The following table covers 7 crystals that contain gallium. The minimum direct gaps given there were calculated in SIESTA 5.4.2 with PW91. The structures were not relaxed in these calculations but had been relaxed with PBEsol before. The mean atomic mass in the table is not a result of the calculations. It follows directly from the formula.

```
crystal     structure  mean atomic mass (u)  minimum direct gap (eV)
AlGa4BN6         P3m1                 33.39                    2.549
Ga2O3            C2/m                 37.49                    2.218
AlGa4AsP4        Imm2                 50.47                    1.520
Y2Sc2GaN5         R3m                 40.75                    1.214
Al2GaInSe6         Pm                 71.23                    0.865
GaInN2         Pmc2_1                 53.14                    0.595
GaInN2            R3m                 53.14                    0.330
```

There is a general tendency for the minimum direct gap to be smaller where the mean atomic mass is higher. This does not hold for Al2GaInSe6 and GaInN2 (R3m). The mean atomic mass of Al2GaInSe6 is higher, at 71.23 u against 53.14 u, but its minimum direct gap is larger, at 0.865 eV against 0.330 eV. Taking separately the 3 crystals that contain indium, I find a mean minimum direct gap of 0.597 eV, compared with 1.875 eV for the other crystals.